## Grüneisen parameter, product of resistivity and mean free path and heat capacity at 300 K of crystals of space group Cmcm

The values below are calculated with PBEsol in VASP 6.6.1 and cover the Grüneisen parameter, product of resistivity and mean free path and heat capacity at 300 K of 8 crystals of space group Cmcm.

```
crystal	Grüneisen parameter at 300 K	resistivity × mean free path (×10⁻¹⁶ Ω m²)	isobaric heat capacity at 300 K (J/(K·mol of atoms))
Al2Cu	2.4	6.249	24
LaPd	1.6	12.015	25
HfPt	1.9	17.009	25
ZrPt	1.8	18.416	25
TiSi2	1.4	21.226	21
ZrSi2	1.4	24.902	22
SrSi	1.3	34.110	24
BaSi	1.0	48.720	24
```

- With 48.720 ×10⁻¹⁶ Ω m², BaSi tops the table in product of resistivity and mean free path, and Al2Cu comes last with 6.249 ×10⁻¹⁶ Ω m².
- A larger product of resistivity and mean free path largely goes together with a smaller Grüneisen parameter, though not for every pair of crystals.
- HfPt departs from this trend: its product of resistivity and mean free path is larger than that of LaPd (17.009 ×10⁻¹⁶ Ω m² against 12.015 ×10⁻¹⁶ Ω m²), yet its Grüneisen parameter is larger (1.9 against 1.6).
- The mean product of resistivity and mean free path is 32.239 ×10⁻¹⁶ Ω m² among the 4 crystals that contain silicon and 13.422 ×10⁻¹⁶ Ω m² among the others.